Below are 12 crystals with the spinel structure that contain oxygen. Their mean nearest-neighbour distance and maximum zone-centre phonon frequency without LO shift come from calculations with r2SCAN, run in the unnamed code.

\begin{tabular}{lrr}
\hline
crystal & mean nearest-neighbour distance (Å) & max. phonon at Γ, no LO shift (cm⁻¹) \\
\hline
CaIn2O4 & 2.2030 & 597.9 \\
In2CdO4 & 2.1883 & 601.9 \\
MgIn2O4 & 2.0744 & 595.9 \\
Sc2ZnO4 & 2.0463 & 633.6 \\
Ga2CdO4 & 2.0276 & 720.8 \\
Mg2SnO4 & 2.0003 & 724.8 \\
ZnGa2O4 & 1.9760 & 709.2 \\
Na2MoO4 & 1.9471 & 909.8 \\
MgAl2O4 & 1.9209 & 769.6 \\
Al2CoO4 & 1.9190 & 783.2 \\
AlPt2O4 & 1.9168 & 627.8 \\
Mg2SiO4 & 1.7781 & 832.6 \\
\hline
\end{tabular}

- On the whole, a larger mean nearest-neighbour distance goes with a lower maximum zone-centre phonon frequency without LO shift in this table. A few crystals may not follow this.
- Not every pair fits. Compare Mg2SnO4 (mean nearest-neighbour distance 2.0003 Å, maximum zone-centre phonon frequency without LO shift 724.8 cm⁻¹) with AlPt2O4 (mean nearest-neighbour distance 1.9168 Å, maximum zone-centre phonon frequency without LO shift 627.8 cm⁻¹). The mean nearest-neighbour distance is larger for Mg2SnO4, and yet the maximum zone-centre phonon frequency without LO shift is higher.
- The largest mean nearest-neighbour distance in this set belongs to CaIn2O4, and the smallest mean nearest-neighbour distance belongs to Mg2SiO4. Their values are 2.2030 Å and 1.7781 Å.